Shear modulus and volume per atom across crystals of space group P2_1/m

We ran MACE-MPA-0 calculations in MACE 0.3.16 on 10 crystals of space group P2_1/m, and the table shows the resulting shear modulus and volume per atom.

```
crystal     shear modulus (GPa)  volume per atom (Å³)
FeCoB2                      150                   7.8
ZrTa3C4                     217                  11.6
CoNiB2                      116                   7.9
SiGeSn2                      19                  28.1
Ti2NiPtSi2                   91                  14.2
ZrHfCoP                      66                  16.3
Hf2TiMoSi2                   87                  16.7
MnGa2Mo                      46                  14.5
FeCo2Pd                      45                  12.5
Ni3PdGe4                     48                  14.4
```

The shear modulus ranges from 19 GPa for SiGeSn2 up to 217 GPa for ZrTa3C4. The shear modulus and the volume per atom broadly move in opposite directions here, with a higher shear modulus typically paired with a smaller volume per atom. The tendency does not hold for Hf2TiMoSi2 and FeCo2Pd. Although the shear modulus of Hf2TiMoSi2 is higher (87 GPa against 45 GPa), its volume per atom is larger than that of FeCo2Pd (16.7 Å³ against 12.5 Å³).